For 11 crystals of four elements I have put together the density, volume per atom and formation energy below. None of these numbers are measured. They come from PET-MAD-S 1.6 calculations run in UPET 0.3.1. I should add that the mean atomic mass was not calculated in the runs. You get it from the formula alone.

```
crystal       structure  density (g/cm³)  volume per atom (Å³)  mean atomic mass (u)  formation energy (eV/atom)
Zn2Pb2As3P          R3m            6.402                25.966                100.11                       -0.08
BePbTeC      I2_12_12_1            6.122                24.128                 88.96                        0.56
Al9Ga2InN12        P31m            4.193                10.976                 27.72                       -1.33
K2YTe2F            Cmmm            3.910                31.233                 73.55                       -1.94
Hf3TaWC5           Imm2           13.717                11.625                 96.03                       -0.81
KInCuS3            Imm2            4.044                21.467                 52.27                       -0.55
HgPbTeS          P4/mmm            8.343                28.235                141.86                       -0.33
Li4CuAuSb2          R3m            6.632                16.645                 66.47                       -0.52
LiTlGeF6          F-43m            5.162                14.224                 44.22                       -2.67
MgCuNCl           I-4m2            4.266                13.361                 34.33                       -0.34
In3Au8Pd4Bi      I4/mmm           14.696                18.042                159.68                       -0.23
```

Of the crystals in the table, In3Au8Pd4Bi has the highest density (14.696 g/cm³) and K2YTe2F the lowest density (3.910 g/cm³). On the whole, the mean atomic mass goes up with the density: where the density is higher, the mean atomic mass is mostly higher too.

The tendency does not hold for LiTlGeF6 and K2YTe2F. Although LiTlGeF6 has a higher density (5.162 g/cm³ against 3.910 g/cm³), its mean atomic mass (44.22 u) is lower than that of K2YTe2F (73.55 u). The reason K2YTe2F ends up less dense than LiTlGeF6, despite heavier atoms, is the room each atom occupies. In K2YTe2F it is 31.233 Å³ per atom, in LiTlGeF6 only 14.224 Å³. Density is simply mean atomic mass over volume per atom, and here the volume wins. The same kind of exception shows up for Li4CuAuSb2 and BePbTeC. Going by density, Li4CuAuSb2 is ahead with 6.632 g/cm³ to 6.122 g/cm³, and still its mean atomic mass of 66.47 u is lower than the 88.96 u we get for BePbTeC. It may look odd that BePbTeC is less dense than Li4CuAuSb2 when its atoms are heavier. The explanation is that they take up more room, 24.128 Å³ per atom against 16.645 Å³. Density is mean atomic mass over volume per atom, so the extra volume more than makes up for the extra mass.